## Calculated maximum gap near the Fermi level and maximum atomic spin moment of point defects in crystals that contain germanium

The table below gives the maximum gap near the Fermi level and maximum atomic spin moment of 6 point defects in crystals that contain germanium, as calculated with r2SCAN+rVV10 in VASP 6.6.1. Before these calculations, the structures were relaxed with PBE.

| crystal | crystal structure | defect | max. gap near the Fermi level (eV) | max. spin moment of an atom (μB) |
|---|---|---|---|---|
| SiGe5N8 | I-4 | 20% Ga | 2.064 | 0.1 |
| Y2SiGeO7 | Cm | Cl-doped, cell of 33 atoms | 1.705 | 0.3 |
| Ge3N4 | P31c | N interstitial, cell of 29 atoms | 1.165 | 0.4 |
| Hf3Ge3N8 | R3 | C-doped, cell of 28 atoms | 1.401 | 0.4 |
| Hf3GeO8 | P-43m | Hf vacancy, cell of 23 atoms | 4.171 | 0.6 |
| Si3GeO8 | P2/m | 12.5% N | 1.823 | 0.6 |

The maximum gap near the Fermi level ranges from 1.165 eV for the N interstitial in Ge3N4 to 4.171 eV for the Hf vacancy in Hf3GeO8. Within this table, the maximum gap near the Fermi level gives no clear indication of the maximum atomic spin moment. The mean maximum gap near the Fermi level is 2.566 eV among the 3 crystals that contain oxygen and 1.543 eV among the others.